## Table of linear thermal expansion coefficient at 300 K, elastic constant C11, formation energy and lattice thermal conductivity at 300 K, crystals that contain antimony

This table holds calculated linear thermal expansion coefficient at 300 K, elastic constant C11, formation energy and lattice thermal conductivity at 300 K for 9 crystals that contain antimony. The method was PET-OMAD-S, and the program was UPET.

```json
[
  {"crystal": "In4Sb3P", "structure": "P-43m", "linear thermal expansion at 300 K (×10⁻⁶/K)": 5.8, "C11 (GPa)": 64.44, "formation energy (eV/atom)": -0.08, "lattice thermal conductivity at 300 K (W/(m K))": 7.8},
  {"crystal": "GaAlSb2", "structure": "P3m1", "linear thermal expansion at 300 K (×10⁻⁶/K)": 4.6, "C11 (GPa)": 85.12, "formation energy (eV/atom)": -0.12, "lattice thermal conductivity at 300 K (W/(m K))": 25.7},
  {"crystal": "Al2GaSb3", "structure": "P3m1", "linear thermal expansion at 300 K (×10⁻⁶/K)": 4.1, "C11 (GPa)": 90.78, "formation energy (eV/atom)": -0.12, "lattice thermal conductivity at 300 K (W/(m K))": 32.6},
  {"crystal": "In4SbP3", "structure": "P-43m", "linear thermal expansion at 300 K (×10⁻⁶/K)": 6.5, "C11 (GPa)": 81.08, "formation energy (eV/atom)": -0.13, "lattice thermal conductivity at 300 K (W/(m K))": 16.8},
  {"crystal": "Ga3SbP2", "structure": "P3m1", "linear thermal expansion at 300 K (×10⁻⁶/K)": 4.2, "C11 (GPa)": 114.95, "formation energy (eV/atom)": -0.25, "lattice thermal conductivity at 300 K (W/(m K))": 17.1},
  {"crystal": "Al2InSbP2", "structure": "I-4m2", "linear thermal expansion at 300 K (×10⁻⁶/K)": 4.9, "C11 (GPa)": 113.60, "formation energy (eV/atom)": -0.26, "lattice thermal conductivity at 300 K (W/(m K))": 23.1},
  {"crystal": "Al4SbAs3", "structure": "I-42m", "linear thermal expansion at 300 K (×10⁻⁶/K)": 3.2, "C11 (GPa)": 93.32, "formation energy (eV/atom)": -0.34, "lattice thermal conductivity at 300 K (W/(m K))": 36.1},
  {"crystal": "CaMg2Sb2", "structure": "P-3m1", "linear thermal expansion at 300 K (×10⁻⁶/K)": 16.2, "C11 (GPa)": 78.44, "formation energy (eV/atom)": -0.73, "lattice thermal conductivity at 300 K (W/(m K))": 4.4},
  {"crystal": "Ca3SbN", "structure": "Pm-3m", "linear thermal expansion at 300 K (×10⁻⁶/K)": 12.7, "C11 (GPa)": 131.60, "formation energy (eV/atom)": -1.19, "lattice thermal conductivity at 300 K (W/(m K))": 5.9}
]
```

The linear thermal expansion coefficient at 300 K is largest for CaMg2Sb2 and smallest for Al4SbAs3. The two values are 16.2 ×10⁻⁶/K and 3.2 ×10⁻⁶/K. A larger linear thermal expansion coefficient at 300 K usually goes with a lower lattice thermal conductivity at 300 K in this table.

Not all pairs follow the trend. GaAlSb2 has a larger linear thermal expansion coefficient at 300 K than Ga3SbP2 (4.6 ×10⁻⁶/K vs. 4.2 ×10⁻⁶/K). Its lattice thermal conductivity at 300 K is higher, though: 25.7 W/(m K) vs. 17.1 W/(m K). Among the 4 crystals that contain aluminium, the mean linear thermal expansion coefficient at 300 K is 4.2 ×10⁻⁶/K. Among the others it is 9.1 ×10⁻⁶/K.